This table gives calculated values of the elastic constant C11, elastic constant C12 and volume per atom for 14 crystals that contain silver, with every calculation done in SIESTA 5.4.2 at the PBEsol level.

```
crystal,structure,C11 (GPa),C12 (GPa),volume per atom (Å³)
LiAg2,P-3m1,137.1,65,16.01
AlNi2Ag,Heusler,163.5,180,12.71
MgAg3,Cu3Au type,119.6,88,17.02
Cs2YAgF6,Fm-3m,67.8,36,19.21
Li4AgCl5,I4/mmm,62.8,31,17.81
Ag2Se,Pn-3m,40.4,41,30.46
Cs2YAgCl6,Fm-3m,51.9,21,29.55
Ag3IO,Pm-3m,100.7,71,19.02
GaAg,CsCl type,78.8,93,17.14
Li2AgSb,Heusler,50.8,52,16.92
LaAg3,Fm-3m,90.4,79,21.67
InAgSn,half-Heusler,55.4,56,25.54
TiAlAg,P3m1,162.6,108,16.32
Ag2S,Pn-3m,56.7,62,25.09
```

At 180 GPa, the elastic constant C12 of AlNi2Ag is the highest in the table, whereas Cs2YAgCl6 has the lowest elastic constant C12, with 21 GPa. In most cases, the crystals with a higher elastic constant C11 are also the ones whose elastic constant C12 is higher, so the two properties tend to rise together.

When LiAg2 and GaAg are compared, the tendency is reversed: LiAg2 has the higher elastic constant C11, 137.1 GPa against 78.8 GPa, yet its elastic constant C12 is lower, 65 GPa against 93 GPa. AlNi2Ag and TiAlAg have nearly the same elastic constant C11 (163.5 GPa and 162.6 GPa), but their elastic constant C12 differs clearly, being 180 GPa for AlNi2Ag and 108 GPa for TiAlAg.